### Mean nearest-neighbour distance and density for a set of crystals that contain germanium

Calculations with LDA in VASP were carried out for 14 crystals that contain germanium. The table gives the resulting mean nearest-neighbour distance and density. The mean atomic mass is derived from the formula alone and does not come from the calculations.

\begin{tabular}{lrrrr}
\hline
crystal & structure & mean atomic mass (u) & mean nearest-neighbour distance (Å) & density (g/cm³) \\
\hline
In3Ge & Fm-3m & 104.3 & 3.108 & 7.5 \\
GeTe2 & P3\_221 & 109.3 & 2.643 & 6.0 \\
W2Si3Ge & I4\_1md & 87.4 & 2.593 & 10.7 \\
SiGe5Sn2 & Fmm2 & 78.6 & 2.479 & 5.2 \\
SiGe9 & Imm2 & 68.2 & 2.426 & 5.1 \\
Nb3Co3Si2Ge & P-6 & 64.9 & 2.417 & 8.2 \\
SiGe2 & I-4m2 & 57.8 & 2.404 & 4.4 \\
LiCoNiGe & F-43m & 49.3 & 2.387 & 7.8 \\
SiGe & zinc blende & 50.4 & 2.384 & 4.0 \\
Si3Ge & R3m & 39.2 & 2.354 & 3.2 \\
GeS2 & P4\_2/nmc & 45.6 & 2.242 & 3.6 \\
GeS2 & P3\_221 & 45.6 & 2.224 & 3.5 \\
Zr2GeO6 & Immm & 39.0 & 2.098 & 6.4 \\
GeO2 & P3\_121 & 34.9 & 1.765 & 4.5 \\
\hline
\end{tabular}

Crystals with a higher mean atomic mass tend to have a larger mean nearest-neighbour distance as well. Comparing GeS2 (P3_221) with Si3Ge gives a counterexample. The mean atomic mass is higher for GeS2 (P3_221) (45.6 u against 39.2 u), while the mean nearest-neighbour distance is smaller (2.224 Å against 2.354 Å). Of the crystals in the table, In3Ge has the largest mean nearest-neighbour distance (3.108 Å) and GeO2 the smallest (1.765 Å).